Crystals that contain gold: density and mean nearest-neighbour distance

For 11 crystals that contain gold, the table gives the density and mean nearest-neighbour distance as calculated with PET-MAD-S 1.6 in UPET. The mean atomic mass is not a result of the calculations. It follows directly from the formula.

| crystal | mean atomic mass (u) | density (g/cm³) | mean nearest-neighbour distance (Å) |
|---|---|---|---|
| Li3AuCl4 (I4/mmm) | 44.9 | 3.9 | 2.56 |
| AuCSN (P6_3mc) | 63.8 | 4.9 | 1.56 |
| SrLaAuSi3 (Amm2) | 84.6 | 6.1 | 2.67 |
| BeAu4S6 (R-3m) | 89.9 | 6.3 | 2.39 |
| BaCaAu2Si2 (Pmm2) | 104.6 | 7.0 | 2.75 |
| AuSn2AsO6 (Pmm2) | 60.5 | 7.4 | 1.96 |
| In2Au2C3 (R3m) | 94.2 | 9.4 | 2.11 |
| KNaAu4 (P6_3mc) | 141.7 | 10.9 | 2.96 |
| LaAlAu3Si (P2/m) | 130.8 | 11.1 | 2.76 |
| Ag2AuSb (P-3m1) | 133.6 | 11.1 | 2.90 |
| Zn2Au (I4/mmm) | 109.2 | 11.8 | 2.73 |

- In most cases, a crystal with a larger mean nearest-neighbour distance also has a higher mean atomic mass.
- Li3AuCl4 goes against this tendency. Its mean nearest-neighbour distance is larger than that of AuCSN (2.56 Å against 1.56 Å), yet its mean atomic mass, 44.9 u, is lower than the 63.8 u of AuCSN.
- Of all the crystals listed, KNaAu4 has the largest mean nearest-neighbour distance (2.96 Å) and AuCSN the smallest (1.56 Å).